The table lists distance to the site's neighbours, change in volume per atom and density of states near the Fermi level for 8 point defects in crystals that contain copper, calculated with PBEsol in GPAW.

| crystal | crystal structure | defect | mean distance to neighbours (Å) | change in volume (%) | DOS within 0.4 eV of the Fermi level (states/eV per atom) |
|---|---|---|---|---|---|
| NaCu4S4 | P-3m1 | 25% I | 2.8255 | 12.1 | 0.4 |
| NiCuSb2 | P-3m1 | 25% Al | 2.7092 | 4.2 | 0.4 |
| CuS2 | Pa-3 | 6.25% Se | 2.1840 | 1.2 | 0.5 |
| Al5CuAg4 | P-6m2 | 8.33% Cd | 2.8838 | 1.1 | 0.3 |
| Cu3Se2 | P-42_1m | 25% Cl | 2.5580 | 1.0 | 0.5 |
| YCu | CsCl type | Ga-doped, cell of 32 atoms | 3.0143 | 0.6 | 0.7 |
| Cu | fcc | Co-doped, cell of 27 atoms | 2.5097 | -0.3 | 0.4 |
| CuAg5Ge2 | Pmm2 | 25% Zn | 2.7915 | -1.4 | 0.3 |

The distance to the site's neighbours is largest for Ga-doped YCu, at 3.0143 Å, and smallest for CuS2 with 6.25% Se, at 2.1840 Å. Here density of states near the Fermi level says little about distance to the site's neighbours.